**Computed values of ionisation energy, surface energy and mean nearest-neighbour distance for films that contain zinc**

Listed below are 10 films that contain zinc with their ionisation energy, surface energy and mean nearest-neighbour distance, as computed with PBEsol in VASP.

```
crystal           crystal structure    film  ionisation energy (eV)  surface energy (J/m²)  mean nearest-neighbour distance (Å)
Zn2AgBO4(100)                 I-42m   4.7 Å                     6.4                    1.4                                 1.70
ZnGeN2(010)                  P2_1/c   6.4 Å                     5.8                    1.4                                 1.84
Mg4ZnO5(110)                   C2/m   5.6 Å                     4.8                    2.4                                 1.93
MgZnCd2O4(11-20)               P3m1   8.5 Å                     5.6                    0.8                                 2.01
ZnS(11-20)                 wurtzite   7.6 Å                     6.2                    0.5                                 2.26
MgZn2HgS4(11-20)               P3m1   5.9 Å                     6.1                    0.4                                 2.33
MgZnSeS(11-20)                  R3m  10.0 Å                     5.9                    0.5                                 2.37
ZnCdSeS(010)                 Pmc2_1  21.1 Å                     5.6                    0.4                                 2.41
ZnIn2Se4(101)                 I-42m  15.3 Å                     5.8                    0.5                                 2.48
MgZnCdTe3(10-10)             P6_3mc  11.6 Å                     5.3                    0.3                                 2.69
```

The mean nearest-neighbour distance is largest for MgZnCdTe3(10-10), at 2.69 Å, and smallest for Zn2AgBO4(100), at 1.70 Å. A higher surface energy tends to accompany a smaller mean nearest-neighbour distance, though not in every case. ZnIn2Se4(101) departs from this tendency: its surface energy is higher than that of MgZn2HgS4(11-20) (0.5 J/m² against 0.4 J/m²), yet its mean nearest-neighbour distance is larger (2.48 Å against 2.33 Å).